Gathered in the table are 8 crystals of space group I-4 that contain selenium, together with their effective hole mass, effective electron mass and lattice parameter c as calculated with GPAW using LDA.

| crystal | hole mass (mₑ) | electron mass (mₑ) | c (Å) |
|---|---|---|---|
| BPSe4 | 0.35 | 0.736 | 8.446 |
| Ga2HgSe4 | 0.19 | 0.096 | 10.741 |
| ZnGa2Se4 | 0.25 | 0.123 | 10.773 |
| GaCu2BSe4 | 0.35 | 0.108 | 10.381 |
| LiGa2AgSe4 | 0.36 | 0.133 | 10.880 |
| ZnGaInSe4 | 0.22 | 0.099 | 11.203 |
| Ga2CdSe4 | 0.25 | 0.122 | 10.733 |
| AlInCdSe4 | 0.29 | 0.129 | 11.208 |

No consistent connection between the lattice parameter c and the effective hole mass emerges from these data. ZnGa2Se4 and LiGa2AgSe4 have nearly the same lattice parameter c, 10.773 Å and 10.880 Å, but clearly different effective hole masses, 0.25 mₑ and 0.36 mₑ. Some of the crystals considered here exist only on paper, and calculations of this kind do not reveal whether all of them can be made.